## Computed electron affinity and band gap for films that contain oxygen

Calculations with PBE in GPAW with local orbitals have now been completed for 8 films that contain oxygen, and the table presents the resulting electron affinity and band gap. All calculations start from structures that had previously been relaxed with PBEsol.

| crystal | crystal structure | film | electron affinity (eV) | band gap (eV) |
|---|---|---|---|---|
| Sc2TiSiO7(010) | Cm | 4.3 Å | 2.17 | 3.1 |
| Ga2O3(10-11) | R-3c | 4.1 Å | 4.69 | 2.3 |
| ZrHfO4(010) | Pmmn | 5.4 Å | 2.32 | 2.4 |
| TiO2(101) | I4_1/amd | 10.5 Å | 5.08 | 2.4 |
| TeO2(101) | P4_32_12 | 8.1 Å | 3.37 | 2.2 |
| CaTiO3(001) | Pnma | 5.3 Å | 3.00 | 3.0 |
| SiGeO4(100) | Pmn2_1 | 8.4 Å | 5.67 | 1.0 |
| LiTaO3(11-20) | R3c | 5.1 Å | 2.46 | 3.8 |

The values of band gap are bounded by those of LiTaO3(11-20) and SiGeO4(100), at 3.8 eV and 1.0 eV respectively. The table shows a tendency for the electron affinity to decrease as the band gap increases, though not without exceptions. The comparison of TiO2(101) with TeO2(101) runs against this tendency. Although the band gap of TiO2(101) is larger, at 2.4 eV compared with 2.2 eV, its electron affinity of 5.08 eV is larger than the 3.37 eV of TeO2(101).